Maximum atomic spin moment, work function, mean nearest-neighbour distance and density of states near the Fermi level of films with (110) faces

Below you will find 6 films with (110) faces, together with their maximum atomic spin moment, work function, mean nearest-neighbour distance and density of states near the Fermi level. These numbers were calculated using SIESTA 5.4.2 and vdW-DF-cx.

| crystal | crystal structure | film | max. spin moment of an atom (μB) | work function (eV) | mean nearest-neighbour distance (Å) | DOS within 0.2 eV of the Fermi level (states/eV per atom) |
|---|---|---|---|---|---|---|
| NiPt(110) | P4/mmm | 17.1 Å | 0.769 | 5.1 | 2.5934 | 1.627 |
| FeNiPt2(110) | – | 8 Å, Ni at the surface | 3.069 | 5.0 | 2.5442 | 0.863 |
| FeCoPt2(110) | – | 8 Å, Co at the surface | 2.983 | 4.9 | 2.5493 | 1.163 |
| FePt(110) | – | 8 Å, Fe at the surface | 3.182 | 4.9 | 2.6277 | 1.116 |
| MnFePt2(110) | – | 8 Å, Mn at the surface | 4.122 | 4.6 | 2.6497 | 0.847 |
| MnNi(110) | CsCl type | 4.1 Å | 3.722 | 4.3 | 2.4149 | 0.652 |

- There is a tendency here: the larger the work function, the smaller the maximum atomic spin moment. It does not hold for every pair.
- Not every pair follows this. The maximum atomic spin moment of FeNiPt2(110) (3.069 μB) is larger than that of FeCoPt2(110) (2.983 μB), even though FeNiPt2(110) has a larger work function, 5.0 eV against 4.9 eV.
- Of the crystals in the table, NiPt(110) has the largest work function, at 5.1 eV, and MnNi(110) has the smallest, at 4.3 eV.